Below are mean nearest-neighbour distance and density of 15 crystals that contain tungsten. None of the values is measured. They were computed in MACE with MACE-MPA-0. The mean atomic mass is not a calculated result. It follows from the formula.

```
crystal            mean atomic mass (u)  mean nearest-neighbour distance (Å)  density (g/cm³)
TaW3 (Pm-3n)                     183.12                               2.6325            18.19
CrW2CN2 (Imm2)                    76.62                               2.0515            13.21
Co5W (Pmmm)                       79.75                               2.4590            11.39
NbWB2 (Amm2)                      74.59                               2.1134            11.31
Ta6WSi7 (C2/m)                   104.72                               2.4734            11.05
WMo7N8 (P2/m)                     60.47                               2.1565            10.11
Ga2FeWGe2 (P-4m2)                 87.40                               2.4739             9.30
ZrWS2 (Pmm2)                      84.80                               2.5267             8.83
WSiC2 (P3m1)                      58.99                               1.9277             8.56
TiV2WGe8 (C222)                   76.22                               2.6101             8.35
Hf2TiWO8 (Pmmm)                   59.72                               2.0464             8.10
WO3 (P4/ncc)                      57.96                               1.8853             6.70
NbV2WO8 (Pmmm)                    42.22                               2.0017             6.04
CsScW2O8 (P-3m1)                  56.13                               1.9718             4.27
Al12W (Im-3)                      39.05                               2.7219             3.93
```

The trend is positive. A higher density usually comes with a higher mean atomic mass. The trend fails for NbWB2 and ZrWS2. By density, NbWB2 is ahead: 11.31 g/cm³ against 8.83 g/cm³. By mean atomic mass, the result is lower for NbWB2: 74.59 u against 84.80 u. ZrWS2 is less dense than NbWB2. This holds despite its heavier atoms. The volume per atom of ZrWS2 is 15.941 Å³. For NbWB2 it is 10.955 Å³. Since density is mean atomic mass divided by volume per atom, this explains the result. TaW3 has the highest density in the table: 18.19 g/cm³. Al12W has the lowest: 3.93 g/cm³. A mean density of 6.28 g/cm³ holds for the 4 crystals that contain oxygen. The remaining ones average 10.38 g/cm³.